Listed below are the lattice parameter a and density of 12 crystals of space group P4/nmm that contain antimony, as calculated with r2SCAN in the unnamed code. The mean atomic mass is taken from the formula of each crystal rather than from the calculations.

| crystal | mean atomic mass (u) | a (Å) | density (g/cm³) |
|---|---|---|---|
| La2SbTe3 | 130.40 | 4.4889 | 6.8 |
| LaAgSb2 | 122.58 | 4.4049 | 7.6 |
| TaSiSb | 110.27 | 3.6584 | 10.1 |
| ZrGeSb | 95.20 | 3.8233 | 7.5 |
| CrWSbO | 93.40 | 3.8525 | 8.0 |
| SrCu2Sb2 | 91.65 | 4.5656 | 6.8 |
| KCdSb | 91.09 | 4.8240 | 4.7 |
| LaZnSbS | 89.53 | 4.6301 | 5.8 |
| LaZnSbO | 85.51 | 4.2279 | 6.6 |
| LaMnSbO | 82.90 | 4.2463 | 6.4 |
| Sc2Sb | 70.56 | 4.2186 | 5.1 |
| NaMgSb | 56.35 | 4.6417 | 3.4 |

KCdSb has the largest lattice parameter a of all entries (4.8240 Å), while TaSiSb has the smallest (3.6584 Å). On the whole, a larger lattice parameter a tends to come with a lower density. An exception: SrCu2Sb2 has a lattice parameter a of 4.5656 Å and Sc2Sb one of 4.2186 Å, so the lattice parameter a of SrCu2Sb2 is larger. Even so, the density of SrCu2Sb2 (6.8 g/cm³) is higher than that of Sc2Sb (5.1 g/cm³).